**A comparison of bulk modulus, mean nearest-neighbour distance and Young's modulus across crystals that contain palladium**

This table collects calculated bulk modulus, mean nearest-neighbour distance and Young's modulus for 21 crystals that contain palladium. The calculations were carried out in SevenNet with SevenNet-l3i5. Unlike the other columns, the mean atomic mass comes straight from the formula rather than from the calculations.

```
crystal             bulk modulus (GPa)  mean atomic mass (u)  mean nearest-neighbour distance (Å)  Young's modulus (GPa)
InPd (CsCl type)                 115.0                110.62                               2.8657                  21.55
MnPd9Pt2 (P-3m1)                 173.2                116.91                               2.7802                 159.66
CoPd3 (Cu3Au type)               189.1                 94.55                               2.7388                 182.67
Fe2Pd3Pt3 (Fmm2)                 217.0                127.02                               2.6981                 133.26
Cu3Pd3Sn2 (Pmm2)                 126.0                 93.41                               2.6972                  66.96
CuPd2Sn3 (R-3c)                   90.5                105.42                               2.6726                  40.06
LiPd (CsCl type)                  60.9                 56.68                               2.6000                  53.32
TiPd4Ge (P-6m2)                  154.2                 91.03                               2.5915                  45.15
Ni5Pd2Pt (P4/mmm)                186.1                 87.67                               2.5827                 167.39
Pd4Si3Ge (R3)                    171.3                 72.82                               2.5810                  39.18
FeCoNiPd (P2/m)                  194.1                 69.97                               2.5753                 177.73
EuPd2AsP (P4mm)                  104.7                 94.14                               2.5674                  87.19
Co3Ni2Pd (P-3m1)                 254.4                 66.77                               2.4878                 213.59
Co2Ni2Pd (R-3m)                  190.6                 68.33                               2.4780                 212.55
Fe3Co3Ni4Pd2 (Cm)                179.6                 66.00                               2.4510                 193.19
PdIr3Si3Ge (Pm)                  164.2                105.00                               2.4409                 118.31
V6FePd (Pm-3)                    194.5                 58.49                               2.3747                 151.76
Ni3PdSi2Ge2 (Pm)                 144.0                 60.49                               2.3451                 109.15
Ni6Pd2Si3Ge (Pm)                 151.3                 60.16                               2.3251                 100.96
Ni3PdSi4 (Pmc2_1)                162.2                 49.35                               2.3152                 123.22
BaPd4O8 (R-3m)                    69.3                 53.15                               2.1158                  81.86
```

The mean nearest-neighbour distance ranges from 2.1158 Å for BaPd4O8 up to 2.8657 Å for InPd. The data suggest that the mean atomic mass tends to increase with the mean nearest-neighbour distance, even if not every crystal follows this. One exception concerns LiPd and PdIr3Si3Ge. The mean nearest-neighbour distance is larger for LiPd (2.6000 Å) than for PdIr3Si3Ge (2.4409 Å), while the mean atomic mass of LiPd, at 56.68 u, is lower than that of PdIr3Si3Ge, at 105.00 u. Fe3Co3Ni4Pd2 and PdIr3Si3Ge have almost the same mean nearest-neighbour distance (2.4510 Å and 2.4409 Å), but their mean atomic mass differs clearly, at 66.00 u and 105.00 u.

It should be remembered that these calculations cannot tell us whether every one of these crystals can be made. Some are known only on paper.